Listed are 14 crystals that contain lithium with their elastic constant C11, volume per atom, bulk modulus and electronic permittivity, as calculated with PBEsol in VASP 6.6.1.

```
crystal,structure,C11 (GPa),volume per atom (Å³),bulk modulus (GPa),electronic relative permittivity
Li8GeO6,R-3,198.91,8.03,107,3.3
Li4BrN,R-3m,84.99,13.41,40,4.4
Li2Be2SbAs,P-6m2,163.74,17.02,45,13.9
KLiCdTe2,I-4m2,47.98,30.19,21,6.3
Li3Sb,P6_3/mmc,76.98,19.27,30,8.3
LiNbCl6,R-3,24.85,23.19,14,4.4
NaLiTa2O6,Fm-3m,478.62,12.24,209,5.3
Na3LiI4,P-43m,13.54,40.62,12,2.8
Li2O,antifluorite,209.78,8.04,84,3.0
LiGaS2,P-3m1,136.60,16.11,60,7.5
Li2Zn3Te4,P-43m,55.38,25.98,37,7.9
LiInS2,R-3m,125.69,18.31,54,6.9
LiH,rock salt,91.83,7.84,38,4.7
Li2ScInO4,I-4m2,249.97,10.49,109,4.3
```

- Of the crystals listed, NaLiTa2O6 has the highest bulk modulus (209 GPa) and Na3LiI4 the lowest bulk modulus (12 GPa).
- Crystals with a higher elastic constant C11 generally have a higher bulk modulus.
- Li2Be2SbAs departs from this: its elastic constant C11 is higher than that of LiGaS2 (163.74 GPa against 136.60 GPa), yet its bulk modulus is lower (45 GPa against 60 GPa).
- Crystals that contain oxygen, 4 in number, average a bulk modulus of 127 GPa, the others 35 GPa.